Below are Young's modulus and bulk modulus of 8 crystals of space group R-3m that contain germanium. The values come from r2SCAN calculations run in the unnamed plane-wave code. Atomic masses were taken from the formulas. They are not calculation output.

```
crystal   Young's modulus (GPa)  bulk modulus (GPa)  mean atomic mass (u)
Mn4GeTe5                   80.7                55.5                  93.0
Cu4GeTe5                   82.2                72.6                  96.5
Ge2SeS3                    86.4                57.1                  53.4
Pt4GeTe5                  114.9               105.4                 149.1
SiGe4                     140.5                76.7                  63.7
SiGe                      150.8                84.5                  50.4
ZrTaGe2                   172.9               137.5                 104.4
FeCoRuGe                  240.1               224.1                  72.1
```

At the top of the Young's modulus range is FeCoRuGe with 240.1 GPa. At the bottom is Mn4GeTe5 with 80.7 GPa. Crystals with a higher bulk modulus mostly have a higher Young's modulus as well.

Cu4GeTe5 and Ge2SeS3 go against this tendency. Cu4GeTe5 has the higher bulk modulus (72.6 GPa against 57.1 GPa), yet its Young's modulus is lower: 82.2 GPa against 86.4 GPa. For the 3 crystals that contain tellurium, the mean Young's modulus comes to 92.6 GPa. The other crystals give 158.1 GPa.